Calculations with LDA in SIESTA supply the Poisson's ratio, density and mean nearest-neighbour distance of 7 crystals that contain germanium, which the following table sets side by side.

```
crystal        structure  Poisson's ratio  density (g/cm³)  mean nearest-neighbour distance (Å)
Mg2Ge       antifluorite           0.1760             3.18                                 2.74
Sr2SiGeO6          Fm-3m           0.2031             6.05                                 1.98
GeS            rock salt           0.1991             4.57                                 2.67
Mg4SiGe           P4/mmm           0.1775             2.61                                 2.73
HfPtGe      half-Heusler           0.3321            13.30                                 2.62
Mg8Si3Ge           Pm-3m           0.1779             2.33                                 2.73
CdAg2GeTe4         I-42m           0.3856             6.12                                 2.68
```

The table shows an opposing tendency: a higher Poisson's ratio usually goes with a smaller mean nearest-neighbour distance. The trend does not hold for CdAg2GeTe4 and Sr2SiGeO6. The Poisson's ratio of CdAg2GeTe4 (0.3856) exceeds that of Sr2SiGeO6 (0.2031), while the mean nearest-neighbour distance of CdAg2GeTe4 (2.68 Å) is larger than the 1.98 Å of Sr2SiGeO6. The largest mean nearest-neighbour distance belongs to Mg2Ge (2.74 Å) and the smallest to Sr2SiGeO6 (1.98 Å).